Calculated formation energy and volume per atom for crystals that contain oxygen

Using VASP and the PBE+U method, we computed the formation energy and volume per atom for 15 crystals that contain oxygen, and the table gathers them in one place.

| crystal | structure | formation energy (eV/atom) | volume per atom (Å³) |
|---|---|---|---|
| TaMnGaO5 | C2/c | -2.64 | 12.64 |
| BaSrCr4O8 | Immm | -2.45 | 14.36 |
| Cr2Al2CdO7 | C2/c | -2.51 | 13.28 |
| Na4GaFeO5 | Cmcm | -1.80 | 13.17 |
| Zn2Cr2SiO7 | P-42_1m | -2.10 | 13.45 |
| YMnO3 | P6_3cm | -3.07 | 12.87 |
| CaCoSi2O6 | C2/c | -2.96 | 11.47 |
| Nb2Co2O7 | C2/c | -2.38 | 15.39 |
| KV8O13 | P1 | -2.47 | 11.66 |
| NaV2FeO7 | P2/c | -2.17 | 13.00 |
| BaV3O7 | Pmmn | -2.71 | 15.68 |
| CaMn5O8 | C2 | -2.23 | 12.38 |
| Li3TmV4O12 | P1 | -2.60 | 10.00 |
| Na2VSi3O9 | R3 | -2.87 | 13.46 |
| Li4ZnCr3O8 | R-3m | -2.23 | 9.20 |

No crystal here exceeds Na4GaFeO5 in formation energy, which reaches -1.80 eV/atom, and none falls below YMnO3, at -3.07 eV/atom. The formation energy does not appear to follow the volume per atom in any clear way for this set of crystals. Compare YMnO3 and NaV2FeO7. Their volume per atom hardly differs, at 12.87 Å³ and 13.00 Å³, while their formation energy is clearly apart, at -3.07 eV/atom and -2.17 eV/atom.